### Density and lattice parameter a computed for crystals of the CsCl type

The table lists the density and lattice parameter a of 14 crystals of the CsCl type, calculated with LDA in VASP 6.6.1. Unlike the other columns, the mean atomic mass is fixed by the formula alone.

| crystal | density (g/cm³) | a (Å) | mean atomic mass (u) |
|---|---|---|---|
| TaTc | 15.0 | 3.137 | 139 |
| ZnAu | 14.6 | 3.100 | 131 |
| AlPt | 13.1 | 3.041 | 111 |
| TiAu | 12.5 | 3.191 | 122 |
| MnRh | 10.2 | 2.953 | 79 |
| PbSe | 9.6 | 3.671 | 143 |
| SnTe | 7.7 | 3.759 | 123 |
| AsTe | 7.6 | 3.534 | 101 |
| LaIn | 7.3 | 3.857 | 127 |
| CaSe | 4.4 | 3.553 | 60 |
| RbGe | 4.2 | 3.962 | 79 |
| CaO | 4.0 | 2.854 | 28 |
| SrCa | 2.5 | 4.379 | 64 |
| LiH | 0.9 | 2.442 | 4 |

Compared pair by pair, the crystal whose mean atomic mass is higher usually has the higher density too. LaIn and MnRh go against this tendency. LaIn has the higher mean atomic mass (127 u against 79 u), yet its density is lower: 7.3 g/cm³ against 10.2 g/cm³.

Although its atoms are heavier, LaIn is the less dense of the two. Its atoms take up more room, 28.7 Å³ per atom against 12.9 Å³ for MnRh. Averaged over the 3 crystals that contain calcium, the density is 3.6 g/cm³. For the rest it is 9.3 g/cm³.